Crystals of space group Amm2 that contain nitrogen: calculated maximum zone-centre phonon frequency without LO shift, mean nearest-neighbour distance, density and minimum optical phonon frequency

The following table contains calculated maximum zone-centre phonon frequency without LO shift, mean nearest-neighbour distance, density and minimum optical phonon frequency for 15 crystals of space group Amm2 that contain nitrogen. All calculations used PBEsol and were run in the unnamed code.

\begin{tabular}{lrrrr}
\hline
crystal & max. phonon at Γ, no LO shift (cm⁻¹) & mean nearest-neighbour distance (Å) & density (g/cm³) & min. optical phonon at Γ (cm⁻¹) \\
\hline
Ta2WCN2 & 677 & 2.20 & 15.4 & 184.8 \\
ZrNbW2N2 & 736 & 2.07 & 12.1 & -36.8 \\
VW2CN2 & 699 & 2.13 & 13.2 & 139.2 \\
HfTi3N2 & 629 & 2.09 & 7.6 & 65.2 \\
ZrNb3CN3 & 677 & 2.18 & 8.0 & 101.7 \\
ZrVW2N2 & 731 & 2.02 & 11.9 & -58.8 \\
TiW2CN2 & 709 & 2.15 & 12.6 & 145.3 \\
CsCN & 2084 & 1.85 & 3.6 & 57.4 \\
ZrV3CN3 & 742 & 2.02 & 6.5 & -58.2 \\
Al3InN4 & 734 & 1.92 & 4.5 & 129.7 \\
Hf2TiMoN2 & 624 & 2.09 & 10.9 & -35.8 \\
NbW2CN2 & 672 & 2.17 & 13.4 & 131.5 \\
ZrTi2WN2 & 675 & 2.06 & 8.6 & -53.8 \\
ZrTi3N2 & 620 & 2.09 & 5.6 & 73.1 \\
TaW2CN2 & 668 & 2.18 & 15.7 & 126.1 \\
\hline
\end{tabular}

The mean nearest-neighbour distance ranges from 1.85 Å for CsCN to 2.20 Å for Ta2WCN2. In most cases, a crystal whose mean nearest-neighbour distance is larger also has a density that is higher. The trend does not hold for ZrTi3N2 and ZrVW2N2. The mean nearest-neighbour distance is larger for ZrTi3N2 (2.09 Å) than for ZrVW2N2 (2.02 Å), but the density of ZrTi3N2, 5.6 g/cm³, is lower than the 11.9 g/cm³ of ZrVW2N2. A similar mean nearest-neighbour distance does not imply a similar density: ZrNb3CN3 and NbW2CN2 have a mean nearest-neighbour distance of 2.18 Å and 2.17 Å respectively, whereas their densities are 8.0 g/cm³ and 13.4 g/cm³. In the series VW2CN2 2.13 Å, NbW2CN2 2.17 Å, TaW2CN2 2.18 Å, only one element is replaced by the next heavier member of its group, and the mean nearest-neighbour distance grows with every substitution.

Any negative phonon frequency in the table should be read as an imaginary one, indicating that the structure is not stable as given.